We calculated the work function and surface energy of 14 films with (10-10) faces using r2SCAN as implemented in the unnamed plane-wave code. The table below collects the values.

| crystal | crystal structure | film | work function (eV) | surface energy (J/m²) |
|---|---|---|---|---|
| PtRh(10-10) | R-3m | 3.9 Å | 5.3 | 2.219 |
| Pd(10-10) | hcp | 9.4 Å | 5.2 | 1.491 |
| Pt2Si(10-10) | P-62m | 11.2 Å | 5.1 | 1.564 |
| Re2C(10-10) | P6_3/mmc | 7.4 Å | 5.1 | 3.818 |
| CoCuSn2(10-10) | P-3m1 | 3.4 Å | 4.6 | 1.124 |
| ZnGaAu(10-10) | P-62m | 6.3 Å | 4.5 | 0.861 |
| Zn2Al7(10-10) | P-31m | 4.2 Å | 4.4 | 1.016 |
| TiPdGe(10-10) | P-62m | 7.6 Å | 4.3 | 1.716 |
| W2Mo(10-10) | CdI2 type | 15.4 Å | 4.3 | 3.610 |
| ScAgGe(10-10) | P-62m | 9.8 Å | 4.2 | 1.522 |
| Ta2NbO6(10-10) | P-3m1 | 6.3 Å | 4.1 | 0.672 |
| Zn5Au(10-10) | P-62m | 8.2 Å | 4.0 | 0.969 |
| MgGa3Ni4(10-10) | R-3m | 3.6 Å | 4.0 | 1.620 |
| NbC(10-10) | NiAs type | 8.1 Å | 3.6 | 2.604 |

Across these crystals, the surface energy and the work function appeared to vary independently. At one end of the range was Re2C(10-10), with a surface energy of 3.818 J/m². At the other was Ta2NbO6(10-10), with 0.672 J/m².